## Results for crystals of four elements: band gap on the k-point mesh and volume per atom

For this sheet I ran PBE+U calculations in VASP 6.6.1 on 16 crystals of four elements. The table gives the resulting band gap on the k-point mesh and volume per atom. Zero stands for any gap under 0.1 eV.

| crystal | structure | gap on the k-point mesh (eV) | volume per atom (Å³) |
|---|---|---|---|
| La3EuPt5As8 | Amm2 | 0.00 | 22.1 |
| Cs2RbMnF7 | P4/mbm | 1.68 | 20.5 |
| GdErIr2Ge4 | Immm | 0.00 | 19.3 |
| Cs2RbCo2F7 | Fmmm | 3.43 | 17.6 |
| Tb2V2Tl2O7 | P-3m1 | 0.97 | 17.2 |
| BaCo2Ge2O7 | Cmcm | 2.23 | 15.7 |
| Na3NiAgO3 | Cc | 1.59 | 15.4 |
| La4CrCuO8 | P4/mmm | 0.00 | 14.8 |
| TiCrO3F2 | Cmcm | 0.00 | 13.9 |
| NaFe4Ag3F12 | Pm | 1.52 | 13.4 |
| Sr2MnOsO6 | I4/m | 0.00 | 13.1 |
| NaMn2SbO6 | P4mm | 0.00 | 11.8 |
| LiNbVO4 | P4_322 | 1.84 | 11.8 |
| Li2MnAgO3 | P4_2/mnm | 0.00 | 11.3 |
| V2CdNiO6 | P1 | 1.57 | 11.2 |
| LiLaCr2O6 | Pmc2_1 | 0.47 | 11.1 |

Although Li2MnAgO3 and V2CdNiO6 have nearly equal volumes per atom, 11.3 Å³ and 11.2 Å³, their band gaps on the k-point mesh of 0.00 eV and 1.57 eV are clearly different. In this table I find no clear relation between the volume per atom and the band gap on the k-point mesh. Averaged over the 3 crystals that contain chromium, the band gap on the k-point mesh is 0.16 eV. The remaining crystals average 1.14 eV.